A table of density and volume per atom for crystals of space group Cm that contain arsenic

The values in the table below are the density and volume per atom of 14 crystals of space group Cm that contain arsenic, calculated with PBE+D3 using CP2K. Unlike the other columns, the mean atomic mass was not calculated but simply taken from the formula.

```
crystal,mean atomic mass (u),density (g/cm³),volume per atom (Å³)
Al2InAsP2,50.9,3.658,23.13
Al2GaBAs4,54.3,4.261,21.15
AlGa2SbAs2,73.0,4.781,25.36
Al5InAs2P4,43.6,3.254,22.26
Al2GaInSb2AsP,73.5,4.523,26.98
Al4As3P,45.5,3.366,22.43
Al3In5Sb4As2P2,84.6,4.833,29.07
Ga3In3Sb5As,103.1,5.422,31.58
In3AsP2,80.2,4.913,27.12
Ga4SbAs5,77.5,5.295,24.31
Ga6Sb5As,91.8,5.325,28.64
Ga4In2As3N3,64.6,5.833,18.39
GaIn5Sb5As,110.6,5.458,33.66
Al5In3Sb4As2P2,73.6,4.432,27.59
```

Of all the crystals in the table, GaIn5Sb5As has the largest volume per atom, at 33.66 Å³, while Ga4In2As3N3 has the smallest, at 18.39 Å³. The mean atomic mass and the volume per atom broadly go together here, so that a higher mean atomic mass usually comes with a larger volume per atom. Ga4In2As3N3 and Al4As3P go against the trend. With a mean atomic mass of 64.6 u, Ga4In2As3N3 lies above Al4As3P at 45.5 u, while its volume per atom is smaller, at 18.39 Å³ against 22.43 Å³. The same happens with Ga4SbAs5 and Al2GaInSb2AsP. At 77.5 u, Ga4SbAs5 has a higher mean atomic mass than Al2GaInSb2AsP (73.5 u), but its volume per atom (24.31 Å³) is still smaller than that of Al2GaInSb2AsP (26.98 Å³). Among the crystals that contain antimony, of which there are 8, the mean volume per atom comes to 28.40 Å³. The other crystals have a mean of 22.41 Å³.